This table holds calculated values of the entropy at 298 K, Grüneisen parameter, longitudinal speed of sound and elastic constant C11 for 13 crystals that contain gallium. The calculations were done in UPET at the PET-OMAD-S level.

```
crystal,entropy at 298 K (J/(K·mol of atoms)),Grüneisen parameter at 300 K,longitudinal speed of sound (km/s),C11 (GPa)
Al3GaAs3P (R3m),27.74,0.544,5.598,126.93
Al2GaN3 (I-4m2),12.67,0.797,8.886,368.01
GaBP2 (P-4m2),18.76,0.774,7.381,217.85
LiGaSi (half-Heusler),25.33,1.286,5.793,108.18
GaAlAs2 (I-42d),31.22,0.524,5.052,97.92
Ga3AsP2 (I-4m2),29.20,0.669,5.332,138.04
Ga2Pt (antifluorite),38.77,1.988,3.874,147.55
LiGaTe2 (I-42d),38.52,1.053,3.031,36.96
AlGa2N3 (P3m1),14.74,0.799,7.892,354.23
AlGa2InAs4 (P-4m2),34.08,0.595,4.558,110.71
GaBAs2 (R3m),25.41,0.815,5.463,155.71
GaIn2Sb2P (I-4m2),38.88,0.679,3.914,89.43
ScGaPd2 (Heusler),39.10,2.576,4.419,150.34
```

Crystals with a higher elastic constant C11 mostly have a higher longitudinal speed of sound as well, although this is a tendency rather than a strict rule. An exception appears with ScGaPd2 and LiGaSi. The longitudinal speed of sound of ScGaPd2 is lower (4.419 km/s, against 5.793 km/s for LiGaSi), even though ScGaPd2 has the higher elastic constant C11 (150.34 GPa, against 108.18 GPa).

Ga2Pt and GaAlAs2 form a further exception. The elastic constant C11 of Ga2Pt is higher (147.55 GPa against 97.92 GPa for GaAlAs2), while the longitudinal speed of sound of Ga2Pt is lower, with 3.874 km/s against 5.052 km/s. Among these crystals, Al2GaN3 has the highest elastic constant C11, at 368.01 GPa, and LiGaTe2 the lowest elastic constant C11, at 36.96 GPa.